The table listed the volume per atom and longitudinal speed of sound of 13 crystals of three elements, calculated with MACE-MPA-0 in MACE.

```
crystal            volume per atom (Å³)  longitudinal speed of sound (km/s)
W3Mo2Si10 (Fmmm)                  13.53                               8.014
Co3RhSi4 (R3)                     11.45                               7.468
Ta2NbC3 (Cmcm)                    11.27                               7.304
TiNbO4 (Pc)                       10.32                               6.863
CoNi2Ru (Cmmm)                    11.86                               6.300
TaIrO4 (Pmn2_1)                   11.65                               5.501
Ta4Si3C (Pm-3m)                   14.84                               5.315
Ta3AlRu2 (P4/mmm)                 16.40                               4.723
NiIrGe (Amm2)                     13.58                               4.584
Li4HgP2 (R-3m)                    19.24                               4.120
Ag2AuSn (Pmm2)                    19.52                               2.837
SrSnPb2 (P4/mmm)                  31.09                               2.611
GeSnPb3 (Cm)                      37.02                               2.347
```

The longitudinal speed of sound ranged from 2.347 km/s for GeSnPb3 to 8.014 km/s for W3Mo2Si10. Crystals with a larger volume per atom tended to have a lower longitudinal speed of sound. Compared with TiNbO4, W3Mo2Si10 had a larger volume per atom, 13.53 Å³ against 10.32 Å³, but a higher longitudinal speed of sound, 8.014 km/s against 6.863 km/s, contrary to the tendency.